For 10 crystals that contain selenium, density of states near the Fermi level and formation energy were calculated with PBE+D3(BJ), using GPAW 26.7.0. The results are collected below.

| crystal | DOS within 0.2 eV of the Fermi level (states/eV per atom) | formation energy (eV/atom) |
|---|---|---|
| ZrSnSe2S2 (Pm) | 0.2 | −0.93 |
| HfVSe4 (P-3m1) | 0.4 | −0.95 |
| InSe (rock salt) | 0.5 | −0.45 |
| Hf3Te2Se3S (Cm) | 0.2 | −1.21 |
| TaInSe4 (P2/m) | 0.2 | −0.53 |
| MnFeTeSe (Pmm2) | 0.5 | −0.18 |
| HfSnSe2S2 (Cm) | 0.2 | −0.93 |
| VSe2 (P6_3/mmc) | 0.4 | −0.69 |
| VWSe2N2 (P4/mmm) | 0.7 | −0.37 |
| NaGaSe2 (P-6m2) | 0.5 | −0.25 |

- No crystal in the table exceeds the formation energy of MnFeTeSe, −0.18 eV/atom, and none falls below that of Hf3Te2Se3S, −1.21 eV/atom.
- Crystals with higher densities of states near the Fermi level mostly have higher formation energies as well.
- Compare HfVSe4 and TaInSe4. With 0.4 states/eV per atom, the density of states near the Fermi level of HfVSe4 is higher than the 0.2 states/eV per atom of TaInSe4, yet its formation energy, −0.95 eV/atom, is lower than −0.53 eV/atom.
- VWSe2N2 and MnFeTeSe also run against the trend. The density of states near the Fermi level of VWSe2N2 is higher (0.7 states/eV per atom against 0.5 states/eV per atom), but the formation energy of VWSe2N2, −0.37 eV/atom, is lower than the −0.18 eV/atom found for MnFeTeSe.
- Averaged over the 3 crystals that contain hafnium, the formation energy is −1.03 eV/atom. For the remaining crystals it is −0.49 eV/atom.